Point defects in crystals that contain sulfur and their maximum gap near the Fermi level and outward shift of the neighbours

The table below lists the maximum gap near the Fermi level and outward shift of the neighbours of 8 point defects in crystals that contain sulfur, calculated with PBEsol in Quantum ESPRESSO.

```
crystal     crystal structure                                            defect  max. gap near the Fermi level (eV)  mean outward shift of neighbours (Å)
FeH2SO5                  C2/c                Fe-on-S antisite, cell of 36 atoms                                0.22                                 0.364
Cd2HgS3                  P3m1  Hg-on-S antisite (site 1 of 6), cell of 36 atoms                                0.28                                 0.116
Zn4HgSe2S3                R3m  Se-on-S antisite (site 3 of 3), cell of 30 atoms                                0.21                                 0.087
ZrPbS2F2                    –        Zr-on-Pb antisite, sheet, cell of 24 atoms                                1.49                                -0.079
TiSn3S8                  R-3m                      Sn vacancy, cell of 23 atoms                                0.82                                -0.169
ZrS2                        –               Zr vacancy, sheet, cell of 35 atoms                                1.28                                -0.129
Zn2SeS                   P3m1        Se vacancy (site 2 of 3), cell of 35 atoms                                1.37                                -0.345
Cd2SeS                    R3m                Se-on-S antisite, cell of 28 atoms                                0.58                                 0.087
```

Start with the extremes: the maximum gap near the Fermi level is largest for the Zr-on-Pb antisite in ZrPbS2F2, at 1.49 eV, and smallest for the Se-on-S antisite in Zn4HgSe2S3, at 0.21 eV. In most cases a crystal with a larger maximum gap near the Fermi level than another has a smaller outward shift of the neighbours. One pair that goes against it is the Zr-on-Pb antisite in ZrPbS2F2 (maximum gap near the Fermi level 1.49 eV, outward shift of the neighbours -0.079 Å) and the Sn vacancy in TiSn3S8 (maximum gap near the Fermi level 0.82 eV, outward shift of the neighbours -0.169 Å). The Zr-on-Pb antisite in ZrPbS2F2 has the larger maximum gap near the Fermi level, yet its outward shift of the neighbours is larger.